Degrees of spin polarisation near the Fermi level of crystals of three elements

Here we compare degrees of spin polarisation near the Fermi level for 6 crystals of three elements. The values come from calculations with SCAN, run in VASP. The geometry was not relaxed here. That step used PBEsol beforehand. Mean atomic mass needs no calculation. The formula alone gives it.

| crystal | structure | mean atomic mass (u) | degree of spin polarisation (%) |
|---|---|---|---|
| LaFeO3 | R-3c | 49 | 33.97 |
| Mn2ZnS3 | Immm | 45 | 24.37 |
| InFeO3 | P6_3/mmc | 44 | 33.36 |
| Ti3VO6 | Pm | 29 | 30.02 |
| AlFe2B2 | Cmmm | 32 | 27.07 |
| Mn2AlB2 | Cmmm | 32 | 49.94 |

Of all the crystals here, Mn2AlB2 has the highest degree of spin polarisation near the Fermi level. Its value is 49.94 %. The lowest degree of spin polarisation near the Fermi level is that of Mn2ZnS3, 24.37 %. Knowing the degree of spin polarisation near the Fermi level of a crystal here does not help predict its mean atomic mass.